## Point defects in crystals that contain germanium and their maximum gap near the Fermi level, outward shift of the neighbours and maximum atomic spin moment

Unnamed-code calculations with r2SCAN supplied the maximum gap near the Fermi level, outward shift of the neighbours and maximum atomic spin moment of the 8 point defects in crystals that contain germanium tabulated below.

\begin{tabular}{lrrrrr}
\hline
crystal & crystal structure & defect & max. gap near the Fermi level (eV) & mean outward shift of neighbours (Å) & max. spin moment of an atom (μB) \\
\hline
ZrHfGe2O8 & I-4 & Ge vacancy (site 2 of 2), cell of 23 atoms & 2.99 & 0.13 & 0.76 \\
Sr3GeO5 & P-43m & Ge vacancy, cell of 35 atoms & 1.33 & 0.34 & 0.69 \\
SiGe2Sn3N8 & Pm & Sn vacancy (site 1 of 3), cell of 27 atoms & 0.63 & 0.10 & 0.67 \\
Mg2GeSnO6 & R3 & Sn vacancy, cell of 39 atoms & 2.60 & 0.18 & 0.62 \\
Si3GeO8 & Immm & Si vacancy (site 1 of 2), cell of 47 atoms & 4.41 & 0.12 & 0.58 \\
TlGeI3 & Cmcm & Ge-on-I antisite (site 2 of 2), cell of 30 atoms & 0.85 & -0.19 & 0.17 \\
BaLi2GeS4 & I-42m & Ba vacancy, cell of 31 atoms & 2.73 & 0.03 & 0.12 \\
Ge3N4 & P31c & N vacancy (site 2 of 4), cell of 27 atoms & 1.55 & -0.08 & 0.05 \\
\hline
\end{tabular}

In most cases, a crystal whose maximum atomic spin moment is larger also has a larger outward shift of the neighbours. Against the trend, the Ge vacancy in ZrHfGe2O8 combines a larger maximum atomic spin moment than the Ge vacancy in Sr3GeO5 (0.76 μB versus 0.69 μB) with a smaller outward shift of the neighbours (0.13 Å versus 0.34 Å). Between the Ge-on-I antisite in TlGeI3, at -0.19 Å, and the Ge vacancy in Sr3GeO5, at 0.34 Å, lie all other outward shifts of the neighbours of the table.